Crystals of two elements: calculated maximum zone-centre phonon frequency without LO shift, density and volume per atom

Calculations with PET-OMAD-S in UPET provide the maximum zone-centre phonon frequency without LO shift, density and volume per atom of the 10 crystals of two elements compiled below. Mean atomic masses were determined from the formulas and are not computed results.

```
crystal,structure,"max. phonon at Γ, no LO shift (cm⁻¹)",density (g/cm³),mean atomic mass (u),volume per atom (Å³)
Ni3N4,Fd-3m,699.51,6.307,33.16,8.73
HfB2,P6/mmm,764.04,11.352,66.70,9.76
NbSi,Cmcm,426.14,6.632,60.50,15.15
Nb3Os,Pm-3n,288.03,11.620,117.24,16.75
NiSe,wurtzite,280.02,6.388,68.83,17.89
Si5Ge,P-3m1,490.33,2.890,35.51,20.40
Si7Ge,Cmm2,504.71,2.606,33.65,21.44
LaZn,CsCl type,120.25,6.822,102.14,24.86
BiTe,rock salt,107.95,8.578,168.29,32.58
RbAu,CsCl type,73.37,7.151,141.22,32.79
```

Nb3Os has the highest density in the table (11.620 g/cm³), and Si7Ge the lowest density (2.606 g/cm³). For the majority of entries, a higher density is accompanied by a higher mean atomic mass. HfB2 and LaZn depart from this tendency. HfB2 has the higher density (11.352 g/cm³ against 6.822 g/cm³), yet its mean atomic mass (66.70 u) is lower than that of LaZn (102.14 u). The lower density of LaZn relative to HfB2, despite its heavier atoms, follows entirely from its volume per atom, 24.86 Å³ compared with 9.76 Å³. Averaged over the 3 crystals that contain silicon, the density is 4.043 g/cm³. For the remaining crystals, the mean is 8.317 g/cm³.